Maximum zone-centre phonon frequency without LO shift and formation energy of crystals that contain tellurium

Listed here are 12 crystals that contain tellurium together with their maximum zone-centre phonon frequency without LO shift and formation energy. The calculations used PBEsol as implemented in Quantum ESPRESSO 7.5. Only the mean atomic mass is not calculated. It is fixed by the formula.

<table>
<tr><th>crystal</th><th>structure</th><th>max. phonon at Γ, no LO shift (cm⁻¹)</th><th>formation energy (eV/atom)</th><th>mean atomic mass (u)</th></tr>
<tr><td>Cd3SnTe4</td><td>P4/mmm</td><td>128.68</td><td>-0.28</td><td>120.8</td></tr>
<tr><td>HgPbTeSe</td><td>Pmm2</td><td>137.29</td><td>-0.13</td><td>153.6</td></tr>
<tr><td>YTe</td><td>rock salt</td><td>176.96</td><td>-1.38</td><td>108.3</td></tr>
<tr><td>ZnCd2Te2Se</td><td>I-4m2</td><td>186.06</td><td>-0.43</td><td>104.1</td></tr>
<tr><td>LiAuTe</td><td>P6_3/mmc</td><td>204.30</td><td>-0.40</td><td>110.5</td></tr>
<tr><td>ZrRuTe</td><td>half-Heusler</td><td>214.96</td><td>-0.71</td><td>106.6</td></tr>
<tr><td>CrFeTe2</td><td>P-3m1</td><td>223.82</td><td>0.06</td><td>90.8</td></tr>
<tr><td>MgHgTe2</td><td>R3m</td><td>243.28</td><td>-0.46</td><td>120.0</td></tr>
<tr><td>MgZnTeSe</td><td>Pmm2</td><td>284.83</td><td>-0.74</td><td>74.1</td></tr>
<tr><td>Zn4TeS3</td><td>P3m1</td><td>333.96</td><td>-0.66</td><td>60.7</td></tr>
<tr><td>Be4Te3Se</td><td>P-4m2</td><td>558.42</td><td>-0.44</td><td>62.2</td></tr>
<tr><td>Ba2MgTeO6</td><td>Fm-3m</td><td>704.63</td><td>-2.32</td><td>52.3</td></tr>
</table>

As a rule, the entries with a higher maximum zone-centre phonon frequency without LO shift are those with a lower mean atomic mass. MgHgTe2 and ZnCd2Te2Se go against this: MgHgTe2 has the higher maximum zone-centre phonon frequency without LO shift of the two (243.28 cm⁻¹ against 186.06 cm⁻¹), yet its mean atomic mass is higher, 120.0 u against 104.1 u. Maximum zone-centre phonon frequency without LO shift ranges from 128.68 cm⁻¹ for Cd3SnTe4 up to 704.63 cm⁻¹ for Ba2MgTeO6.

Whether each of these crystals can be made is not settled by such calculations, and some of them exist only on paper.